Let's look at 11 films that contain silicon. We use VASP with HSEsol to calculate their ionisation energy, electron affinity and band gap, and the table sums them up. We take the crystal structures as relaxed beforehand with PBE, and compute everything here on top of them.

```
crystal         crystal structure              film  ionisation energy (eV)  electron affinity (eV)  band gap (eV)
SiO2(110)                  C222_1            13.1 Å                     7.7                   4.487           3.17
Si3N4(0001)                P6_3/m             4.4 Å                     6.7                   4.252           2.43
TiPtSi(110)          half-Heusler             8.3 Å                     4.5                   3.993           0.53
TiSiO4(100)                Pmn2_1             8.5 Å                     7.4                   3.705           3.74
SiGe(11-20)                 P-3m1  11.9 Å, H-capped                     4.9                   3.368           1.50
SiGeSn(010)                    Cm   6.3 Å, H-capped                     5.2                   3.137           2.07
Si2Ge(11-20)                 P3m1   5.9 Å, H-capped                     5.3                   3.122           2.14
Li4SiGeS6(010)                 Cm             5.9 Å                     6.5                   3.059           3.47
Si5Ge(11-20)                 P3m1   3.9 Å, H-capped                     5.6                   2.770           2.79
Sr2Si(010)                   Pnma            10.3 Å                     2.8                   2.332           0.42
SiC(10-10)               wurtzite  10.7 Å, H-capped                     5.6                   1.941           3.65
```

Band gap and ionisation energy tend to move together here: a larger band gap usually comes with a higher ionisation energy. Compare SiC(10-10) with Si3N4(0001). With 3.65 eV against 2.43 eV, SiC(10-10) has the larger band gap, yet its ionisation energy of 5.6 eV comes out lower than the 6.7 eV we find for Si3N4(0001). The ionisation energy runs from 2.8 eV for Sr2Si(010) up to 7.7 eV for SiO2(110).